## Crystals that contain arsenic compared by shear modulus and longitudinal speed of sound

Here we turn to 8 crystals that contain arsenic. Their shear modulus and longitudinal speed of sound, as calculated with PET-OMat-S in UPET 0.3.1, are listed in the table that follows.

| crystal | structure | shear modulus (GPa) | longitudinal speed of sound (km/s) |
|---|---|---|---|
| MgAs3P | Pc | 27.31 | 4.492 |
| Al2Ga2SbAs3 | Cm | 36.20 | 4.886 |
| B4Sb2AsP | Pm | 100.23 | 6.877 |
| TaNb2AsP2 | Cm | 102.41 | 6.177 |
| CdAs2O6 | P-31m | 59.13 | 6.028 |
| Sn3As4 | P-43m | 28.05 | 3.739 |
| BaFe2AsP | I4mm | 44.25 | 4.741 |
| AlB3As2P2 | R3m | 64.63 | 7.099 |

The longitudinal speed of sound ranges from 3.739 km/s for Sn3As4 up to 7.099 km/s for AlB3As2P2. The table suggests that the shear modulus generally follows the longitudinal speed of sound: crystals whose longitudinal speed of sound is higher mostly have a shear modulus that is higher too. AlB3As2P2 is one case that doesn't fit. Its longitudinal speed of sound of 7.099 km/s is higher than the 6.177 km/s of TaNb2AsP2. Its shear modulus of 64.63 GPa is lower than the 102.41 GPa of TaNb2AsP2. Whether all of these crystals can be made is not something calculations of this kind reveal, and some exist only on paper.